We calculated the minimum optical phonon frequency, lattice parameter a and maximum zone-centre phonon frequency without LO shift for 11 crystals of space group R3m that contain phosphorus, using PET-OMAD-S+D3(BJ) in UPET, and collected the results in the table that follows. Unlike the other columns, the mean atomic mass follows from the formula alone.

```
crystal   mean atomic mass (u)  min. optical phonon at Γ (cm⁻¹)   a (Å)  max. phonon at Γ, no LO shift (cm⁻¹)
Al4InP5                  37.76                               47  3.8880                                   475
Al5AsP4                  33.37                               56  3.8640                                   473
Al5As2P3                 37.77                               51  3.8923                                   467
AlGa3P4                  45.01                               59  3.8159                                   453
GaAlP2                   39.66                               82  3.8232                                   447
Al2AsP                   39.96                               75  3.9065                                   427
Zn2PBr                   60.41                               43  3.9405                                   371
Ga5As4P                  67.93                               41  3.9308                                   364
Ga2AsP                   61.34                               59  3.8836                                   359
In5SbP4                  81.98                               18  4.1845                                   335
AsPTe2Se                 88.01                               65  3.8159                                   301
```

Looking across the table, a higher minimum optical phonon frequency tends to come with a smaller lattice parameter a. An exception is Al2AsP: its minimum optical phonon frequency is higher than that of Al5AsP4 (75 cm⁻¹ against 56 cm⁻¹), yet its lattice parameter a is larger (3.9065 Å against 3.8640 Å).